Calculated densities of crystals that contain tin

For 15 crystals that contain tin, the densities were calculated with PBE+D3(BJ). The calculations were run in VASP 6.6.1, and the results are collected in the table below. The column of mean atomic masses is derived from the formula, not from the calculations.

| crystal | structure | density (g/cm³) | mean atomic mass (u) |
|---|---|---|---|
| MgSnN2 | P-6m2 | 5.5 | 42.76 |
| CaZnSn2O4 | I4mm | 4.8 | 50.86 |
| BaSnSO2 | P4/mmm | 5.9 | 64.02 |
| TiSnSe2S2 | Pm | 4.8 | 64.77 |
| TaSnS4 | P-3m1 | 5.8 | 71.32 |
| SnSeS | Pm | 5.3 | 76.58 |
| GeSn3Se6S2 | P-3m1 | 5.6 | 80.56 |
| Sn3Se4S2 | C2/m | 5.5 | 81.79 |
| Li2Sn5 | P4/mbm | 6.3 | 86.78 |
| GeSn4Se10 | P-3m1 | 5.9 | 89.15 |
| NbSn3Se8 | P-6m2 | 6.4 | 90.07 |
| SnTeS | Pm | 5.8 | 92.79 |
| Sn2TeSe3 | Pmn2_1 | 5.9 | 100.32 |
| InAgSn | I4mm | 8.4 | 113.80 |
| Sn4Te7Se | Pm | 6.6 | 120.58 |

The table shows a tendency for the mean atomic mass to grow as the density grows. The tendency does not hold for BaSnSO2 and Sn3Se4S2: BaSnSO2 has the higher density, 5.9 g/cm³ against 5.5 g/cm³, but a lower mean atomic mass, 64.02 u against 81.79 u. Sn3Se4S2 has the heavier atoms and yet the lower density. This follows from the volume per atom, which is 24.610 Å³ for Sn3Se4S2 against 18.139 Å³ for BaSnSO2. Density equals mean atomic mass divided by volume per atom. The extra volume of Sn3Se4S2 more than offsets its heavier atoms.